## Properties of films that contain silicon: electron affinity, ionisation energy and minimum direct gap

Calculations with HSE06@PBE in GPAW 26.7.0 supplied the electron affinity, ionisation energy and minimum direct gap shown below for 17 films that contain silicon. The geometries were taken from an earlier relaxation with r2SCAN.

<table>
<tr><th>crystal</th><th>crystal structure</th><th>film</th><th>electron affinity (eV)</th><th>ionisation energy (eV)</th><th>minimum direct gap (eV)</th></tr>
<tr><td>Cs2SiF6(110)</td><td>Fm-3m</td><td>6.3 Å</td><td>1.1</td><td>9.5</td><td>8.41</td></tr>
<tr><td>Li2SiO3(110)</td><td>Cmc2_1</td><td>14.0 Å</td><td>1.2</td><td>7.0</td><td>5.93</td></tr>
<tr><td>Y2Si2O7(010)</td><td>P2_1/c</td><td>16.2 Å</td><td>1.8</td><td>7.7</td><td>5.90</td></tr>
<tr><td>HfSiC2(11-20)</td><td>P3m1</td><td>8.4 Å</td><td>2.2</td><td>4.2</td><td>2.09</td></tr>
<tr><td>NaLiSiH6(110)</td><td>F-43m</td><td>5.0 Å</td><td>2.4</td><td>5.6</td><td>3.35</td></tr>
<tr><td>SiGe3(11-20)</td><td>R3m</td><td>4.0 Å, H-capped</td><td>2.5</td><td>5.3</td><td>2.80</td></tr>
<tr><td>MgSiO3(001)</td><td>C2/c</td><td>9.8 Å</td><td>2.5</td><td>7.5</td><td>5.12</td></tr>
<tr><td>Si2N2O(010)</td><td>Cmc2_1</td><td>11.1 Å</td><td>2.8</td><td>7.5</td><td>4.76</td></tr>
<tr><td>SiGe4(100)</td><td>C2/m</td><td>5.7 Å, H-capped</td><td>2.9</td><td>5.4</td><td>2.55</td></tr>
<tr><td>Si4GeSn(010)</td><td>Imm2</td><td>12.0 Å, H-capped</td><td>3.4</td><td>4.4</td><td>1.04</td></tr>
<tr><td>Si3Ge2(001)</td><td>C2/m</td><td>16.1 Å, H-capped</td><td>3.5</td><td>5.0</td><td>1.64</td></tr>
<tr><td>LaTaSiGeO8(100)</td><td>I-4m2</td><td>10.4 Å</td><td>3.6</td><td>8.0</td><td>4.50</td></tr>
<tr><td>SiSn(0001)</td><td>P-6m2</td><td>7.0 Å, H-capped</td><td>3.7</td><td>4.8</td><td>1.05</td></tr>
<tr><td>Si3N4(0001)</td><td>P6_3/m</td><td>4.4 Å</td><td>4.0</td><td>6.7</td><td>2.86</td></tr>
<tr><td>SiGeO4(001)</td><td>C2</td><td>12.7 Å</td><td>4.4</td><td>9.4</td><td>5.06</td></tr>
<tr><td>Ge2SiN4(010)</td><td>P2_1/m</td><td>4.5 Å</td><td>5.1</td><td>6.8</td><td>1.82</td></tr>
<tr><td>Si2SnN4(010)</td><td>P2_1/m</td><td>7.6 Å</td><td>5.3</td><td>6.4</td><td>1.13</td></tr>
</table>

Of the crystals listed, Cs2SiF6(110) has the largest minimum direct gap, at 8.41 eV, and Si4GeSn(010) the smallest, at 1.04 eV. Crystals with a larger minimum direct gap tend to have a higher ionisation energy as well, although the relation is not strict. One exception is Li2SiO3(110): its minimum direct gap of 5.93 eV is larger than the 4.50 eV of LaTaSiGeO8(100), but its ionisation energy, 7.0 eV, is lower than that of LaTaSiGeO8(100), 8.0 eV. Among the entries, 3 crystals contain tin. Their mean minimum direct gap is 1.07 eV, while that of the others is 4.06 eV.